## Calculated minimum optical phonon frequency, formation energy and density of crystals that contain nitrogen

The table below lists the minimum optical phonon frequency, formation energy and density of 9 crystals that contain nitrogen, calculated at the SevenNet-0 level with SevenNet.

\begin{tabular}{lrrrr}
\hline
crystal & structure & min. optical phonon at Γ (cm⁻¹) & formation energy (eV/atom) & density (g/cm³) \\
\hline
YScAlN3 & Imm2 & -212.7 & -1.49 & 4.77 \\
Zr2SeN & R-3m & 116.0 & -1.46 & 7.02 \\
Nb5MoN6 & Cmmm & -136.2 & -0.83 & 8.12 \\
Al2Ga3BN6 & Cm & -180.3 & -0.79 & 4.81 \\
GaAlN2 & R-3m & 194.3 & -0.69 & 5.80 \\
K5I2N & P4/mmm & -49.3 & -0.58 & 2.48 \\
YGa6InN8 & C2/m & -230.0 & -0.20 & 6.88 \\
Nb3Ru2C2N3 & Amm2 & -339.2 & -0.17 & 8.45 \\
ZnCuIN & R3m & -47.3 & 0.34 & 6.17 \\
\hline
\end{tabular}

The minimum optical phonon frequency does not follow the density in any evident way across this set. Among the crystals in the table, GaAlN2 has the highest minimum optical phonon frequency (194.3 cm⁻¹), whereas Nb3Ru2C2N3 has the lowest (−339.2 cm⁻¹). The table gives phonon frequencies, and any entry with a negative sign should be read as an imaginary frequency. Such a frequency shows that the structure, as given, is not stable.